Below are the Debye temperature and mean nearest-neighbour distance of 6 crystals of space group Pmm2 that contain platinum. Each value comes from an EAM calculation carried out in LAMMPS.

<table>
<tr><th>crystal</th><th>elastic Debye temperature (K)</th><th>mean nearest-neighbour distance (Å)</th></tr>
<tr><td>AgPtMo2</td><td>212.2</td><td>2.788</td></tr>
<tr><td>Fe5Ni4AgPt2</td><td>232.3</td><td>2.524</td></tr>
<tr><td>Fe2Ni3Pt3</td><td>265.8</td><td>2.502</td></tr>
<tr><td>FeCoPt2</td><td>279.3</td><td>2.580</td></tr>
<tr><td>AlCoNiPt</td><td>296.4</td><td>2.620</td></tr>
<tr><td>Fe3Ni4Pd4Pt</td><td>317.4</td><td>2.546</td></tr>
</table>

At 317.4 K, the Debye temperature of Fe3Ni4Pd4Pt is the highest in the table. At the other end stands AgPtMo2, whose Debye temperature of 212.2 K is the lowest. The Debye temperature does not follow the mean nearest-neighbour distance in any clear way here.